## Computed mean nearest-neighbour distance, band gap and electron affinity of films that contain magnesium

The table lists 11 films that contain magnesium with their mean nearest-neighbour distance, band gap and electron affinity. All values were calculated with r2SCAN in VASP 6.6.1.

```
crystal,crystal structure,film,mean nearest-neighbour distance (Å),band gap (eV),electron affinity (eV)
NaMgSb(001),P4/nmm,7.6 Å,3.07,1.8,1.500
Mg2Sn(111),antifluorite,3.9 Å,2.87,0.7,3.098
MgTe(110),–,"12 Å, Te at the surface",2.83,1.0,3.928
Mg3ZnCd2Te6(010),Cm,6.8 Å,2.72,2.3,3.314
MgPbTeSe(11-20),R3m,8.5 Å,2.69,1.9,3.355
LiMgAs(110),half-Heusler,8.8 Å,2.60,2.0,2.720
Mg2SeS(100),Pmmn,9.4 Å,2.54,1.7,3.427
MgBeSe2(11-20),P3m1,9.7 Å,2.29,3.6,2.454
MgZn4S5(11-20),R3m,5.8 Å,2.28,3.3,3.091
Sr2MgWO6(100),I4/m,5.6 Å,1.95,3.1,1.933
MgSiO3(11-20),R3c,4.8 Å,1.77,4.1,2.498
```

The mean nearest-neighbour distance mostly falls as the band gap rises. Crystals with a larger band gap usually show a smaller mean nearest-neighbour distance. Mg3ZnCd2Te6(010) and Mg2SeS(100) form an exception. The band gap of Mg3ZnCd2Te6(010) is 2.3 eV, against 1.7 eV for Mg2SeS(100). The mean nearest-neighbour distance of Mg3ZnCd2Te6(010) is 2.72 Å, which is larger than the 2.54 Å of Mg2SeS(100). Likewise, NaMgSb(001) runs against the tendency when compared with MgTe(110). Its band gap of 1.8 eV is larger than the 1.0 eV of MgTe(110). Its mean nearest-neighbour distance of 3.07 Å is larger than the 2.83 Å of MgTe(110).